Table of band gap, mean nearest-neighbour distance, Grüneisen parameter and Young's modulus for crystals that contain strontium

The band gap, mean nearest-neighbour distance, Grüneisen parameter and Young's modulus of 8 crystals that contain strontium were calculated with r2SCAN. The program was VASP. The results are in the table.

```
crystal     structure  band gap (eV)  mean nearest-neighbour distance (Å)  Grüneisen parameter at 300 K  Young's modulus (GPa)
SrCuO2         P4/mmm           0.00                               2.1210                          1.60                 181.47
SrAuO2         P4/mmm           0.00                               2.2646                          2.03                 128.64
SrAgO2         P4/mmm           0.00                               2.2487                          1.76                 137.54
BaSrNbAlO6      F-43m           3.46                               2.1178                          1.67                 279.87
Sr2CuO3          Immm           0.00                               2.1385                          1.51                 153.50
SrSi2          P4_332           0.00                               2.6827                          1.34                  88.94
SrH2             Pnma           3.63                               2.4742                          1.18                  65.35
SrS         rock salt           2.90                               3.0240                          1.43                  86.21
```

BaSrNbAlO6 has the highest Young's modulus in the table, 279.87 GPa. The lowest Young's modulus belongs to SrH2, with 65.35 GPa. As a rule, the mean nearest-neighbour distance is smaller in the crystals whose Young's modulus is higher. The rule is not strict.

Not every pair follows the trend. Take SrSi2 and SrH2, with a Young's modulus of 88.94 GPa and 65.35 GPa. The mean nearest-neighbour distance values are 2.6827 Å and 2.4742 Å. So the mean nearest-neighbour distance of SrSi2 is larger, against the trend. The series SrCuO2 181.47 GPa, SrAgO2 137.54 GPa, SrAuO2 128.64 GPa changes one element down a group. The Young's modulus decreases at each step.